Calculated band gap, surface energy, electron affinity and ionisation energy of films that contain lithium

All entries in the table come from PBEsol calculations in Quantum ESPRESSO and give the band gap, surface energy, electron affinity and ionisation energy of 11 films that contain lithium.

| crystal | crystal structure | film | band gap (eV) | surface energy (J/m²) | electron affinity (eV) | ionisation energy (eV) |
|---|---|---|---|---|---|---|
| Li4HN(001) | I4_1/a | 12.3 Å | 1.06 | 0.88 | 1.4 | 2.5 |
| Li2TiO3(010) | Immm | 5.9 Å | 1.18 | 0.97 | 3.8 | 4.9 |
| LiMgN(101) | P4_2/mmc | 11.5 Å | 1.26 | 0.78 | 2.0 | 3.3 |
| LiAgF2(11-20) | P6_3/mmc | 7.3 Å | 1.72 | 0.56 | 4.5 | 6.2 |
| Li2HCl(10-10) | R-3m | 3.8 Å | 3.34 | 0.31 | 2.2 | 5.5 |
| Li2S(110) | antifluorite | 16.0 Å | 3.38 | 0.58 | 2.0 | 5.4 |
| LiScO2(001) | P4_12_12 | 6.6 Å | 3.40 | 1.26 | 1.6 | 5.0 |
| CaLi2GeO4(100) | I-42m | 5.1 Å | 3.49 | 0.97 | 3.4 | 6.9 |
| Li2GeO3(110) | Cmc2_1 | 9.5 Å | 3.51 | 0.91 | 2.5 | 6.0 |
| LiCl(110) | rock salt | 10.7 Å | 5.19 | 0.37 | 1.5 | 6.7 |
| Li2ZrF6(10-10) | P-31m | 17.2 Å | 6.79 | 0.28 | 2.0 | 8.8 |

Across the table, a larger band gap and a higher ionisation energy generally occur together. LiScO2(001) runs against this trend: its band gap is larger than that of LiAgF2(11-20) (3.40 eV against 1.72 eV), yet its ionisation energy is lower (5.0 eV against 6.2 eV).